**Formation energy and elastic constant C13 of crystals of space group I4/mmm that contain carbon**

In the table, 6 crystals of space group I4/mmm that contain carbon are given with their formation energy and elastic constant C13, which were obtained from PET-OMAD-S calculations in UPET.

| crystal | formation energy (eV/atom) | C13 (GPa) |
|---|---|---|
| Nb4CN2 | −1.0173 | 141.87 |
| Hf3BC2 | −0.7881 | 90.77 |
| Zr2TaC3 | −0.8923 | 76.81 |
| Sc2AlC2 | −0.4574 | 47.35 |
| CaC2 | 0.0680 | 15.23 |
| SrC2 | 0.0854 | 11.16 |

Of all crystals in the table, Nb4CN2 has the lowest formation energy (−1.0173 eV/atom) and SrC2 the highest (0.0854 eV/atom). A tendency can be seen for the elastic constant C13 to be lower in crystals whose formation energy is higher. This does not hold for every pair. Hf3BC2 has a higher formation energy than Zr2TaC3 (−0.7881 eV/atom against −0.8923 eV/atom), but a higher elastic constant C13 (90.77 GPa against 76.81 GPa).